# Calculated elastic constant C44, mean nearest-neighbour distance and elastic constant C13 of crystals of space group P3m1

Below are the calculated elastic constant C44, mean nearest-neighbour distance and elastic constant C13 of 11 crystals of space group P3m1. All values were obtained with PET-OMat-S in UPET 0.3.1.

| crystal | C44 (GPa) | mean nearest-neighbour distance (Å) | C13 (GPa) |
|---|---|---|---|
| AgGaS2 | 2 | 2.469 | 45.9 |
| MgZnSe2 | 17 | 2.513 | 30.7 |
| TiCuAg2 | 26 | 2.738 | 68.0 |
| AlIn2As3 | 26 | 2.575 | 28.4 |
| AlGaBAs3 | 41 | 2.288 | 39.4 |
| MnNiPt | 46 | 2.539 | 87.0 |
| NiCu2Ir | 58 | 2.546 | 113.6 |
| TiNbN | 63 | 2.129 | 123.5 |
| HfNbRuN3 | 122 | 2.173 | 193.9 |
| ZrHfAlN3 | 146 | 2.161 | 124.0 |
| ZrCr3CN3 | 155 | 2.064 | 181.3 |

At 2.738 Å, the mean nearest-neighbour distance of TiCuAg2 is the largest in the set. That of ZrCr3CN3, 2.064 Å, is the smallest. Crystals with a higher elastic constant C44 tend to have a smaller mean nearest-neighbour distance. The tendency does not hold for NiCu2Ir and AgGaS2. The elastic constant C44 of NiCu2Ir is higher, 58 GPa against 2 GPa, but its mean nearest-neighbour distance, 2.546 Å, is larger than that of AgGaS2, 2.469 Å.